# A table of lattice parameter b and density for crystals of space group Pnna

All of the numbers in the following table come from calculations with PBEsol, run in the unnamed code. They give the lattice parameter b and density of 6 crystals of space group Pnna.

| crystal | b (Å) | density (g/cm³) |
|---|---|---|
| NbBiO4 | 11.66 | 7.334 |
| AlCl2 | 9.55 | 1.948 |
| InCl2 | 9.86 | 3.360 |
| GaCl2 | 9.46 | 2.937 |
| NbAsO4 | 11.70 | 4.832 |
| NbSbO4 | 11.82 | 5.671 |

The lattice parameter b and the density generally go up together here: where the lattice parameter b is larger, the density is usually higher too. The comparison of AlCl2 with GaCl2 goes against the trend. Although AlCl2 has the larger lattice parameter b of the two, 9.55 Å rather than 9.46 Å, its density is lower: 1.948 g/cm³ against 2.937 g/cm³.